Summary of maximum shift of a host atom and outward shift of the neighbours for sulfur vacancies

The table below gives the calculated maximum shift of a host atom and outward shift of the neighbours of 11 sulfur vacancies, obtained with PBE in VASP.

| crystal | crystal structure | defect | max. shift of a host atom (Å) | mean outward shift of neighbours (Å) |
|---|---|---|---|---|
| Ga3SbS4 | I4/mmm | S vacancy (next to 5 Ga and 1 Sb), cell of 31 atoms | 2.7 | -0.595 |
| KSbP2S7 | C2 | S vacancy (site 1 of 4), cell of 32 atoms | 1.3 | -0.430 |
| Tl2SnAs2S6 | P-3 | S vacancy, cell of 32 atoms | 0.4 | -0.351 |
| Zn5CdSeS5 | P3m1 | S vacancy (site 5 of 5), cell of 35 atoms | 0.5 | -0.277 |
| Cd4HgS5 | R3m | S vacancy (site 3 of 5), cell of 29 atoms | 1.3 | -0.174 |
| Zn3Se2S | P3m1 | S vacancy, cell of 23 atoms | 0.7 | -0.158 |
| Mg2SeS | R3m | S vacancy (site 1 of 2), cell of 31 atoms | 0.3 | -0.142 |
| Zn5SeS4 | I-4 | S vacancy, cell of 29 atoms | 0.6 | -0.117 |
| Cs2Na2TeS | P4mm | S vacancy, cell of 23 atoms | 0.2 | 0.064 |
| RbLaS2 | R-3m | S vacancy, −2% biaxial strain in the (0001) plane, cell of 27 atoms | 0.1 | 0.099 |
| KCrS2 | R-3m | S vacancy, cell of 27 atoms | 0.2 | 0.157 |

At the top end, the S vacancy in Ga3SbS4 reaches a maximum shift of a host atom of 2.7 Å, and at the bottom end the S vacancy in RbLaS2 has 0.1 Å. The outward shift of the neighbours generally runs against the maximum shift of a host atom: where one is larger, the other is usually smaller. The tendency does not hold for the S vacancy in Zn3Se2S against the S vacancy in Tl2SnAs2S6: the maximum shift of a host atom is larger for the S vacancy in Zn3Se2S (0.7 Å against 0.4 Å), whereas its outward shift of the neighbours is larger (-0.158 Å against -0.351 Å).